A comparison of mean nearest-neighbour distance and density of states near the Fermi level across films that contain niobium

Calculations with PBEsol in GPAW 26.7.0 provide the mean nearest-neighbour distance and density of states near the Fermi level of 16 films that contain niobium, which are set out in the table below.

```
crystal,crystal structure,film,mean nearest-neighbour distance (Å),DOS within 0.2 eV of the Fermi level (states/eV per atom)
Hf2NbC3(001),–,"14 Å, Nb at the surface",2.19,0.2
NbAsP(100),C2/m,11.9 Å,2.45,0.3
Ta2NbC3(10-11),P-62m,7.5 Å,2.06,0.4
TaNbC2(110),P4/mmm,4.5 Å,2.13,0.4
TiNbSi4(010),P2_1/m,5.4 Å,2.48,0.5
TiNbO4(010),Cmmm,13.5 Å,1.94,0.6
TiNbGe2(010),Cmmm,9.4 Å,2.61,0.7
Nb2C(10-10),–,"8 Å, Nb at the surface",2.13,0.9
NbGa3(100),I4/mmm,3.8 Å,2.59,0.9
ScNbSiGe(010),Pmc2_1,5.2 Å,2.53,0.9
NbMnP(010),Pnma,5.4 Å,2.38,1.0
NbMn(010),–,"11 Å, Mn at the surface",2.53,1.1
TaNb(010),–,"14 Å, Nb at the surface",2.78,1.3
Nb3Sn(111),–,"7 Å, Sn at the surface",2.86,1.3
NbCo3(111),Cu3Au type,12.4 Å,2.49,1.4
NbW(100),Cmmm,4.8 Å,2.65,1.4
```

- Looking across the table, the mean nearest-neighbour distance is mostly larger where the density of states near the Fermi level is higher, even if this does not hold for every pair of crystals.
- The comparison between TiNbO4(010) and Hf2NbC3(001) does not fit this picture. The density of states near the Fermi level of TiNbO4(010) is 0.6 states/eV per atom, higher than the 0.2 states/eV per atom of Hf2NbC3(001), but the mean nearest-neighbour distance of TiNbO4(010) is smaller, at 1.94 Å compared with 2.19 Å.
- The comparison of Nb2C(10-10) with TiNbSi4(010) gives a further exception. Here the higher density of states near the Fermi level belongs to Nb2C(10-10) (0.9 states/eV per atom, against 0.5 states/eV per atom for TiNbSi4(010)), while the mean nearest-neighbour distance of Nb2C(10-10), at 2.13 Å, is smaller than the 2.48 Å found for TiNbSi4(010).
- Within this set, Nb3Sn(111) has the largest mean nearest-neighbour distance, at 2.86 Å, whereas TiNbO4(010) has the smallest mean nearest-neighbour distance, at 1.94 Å.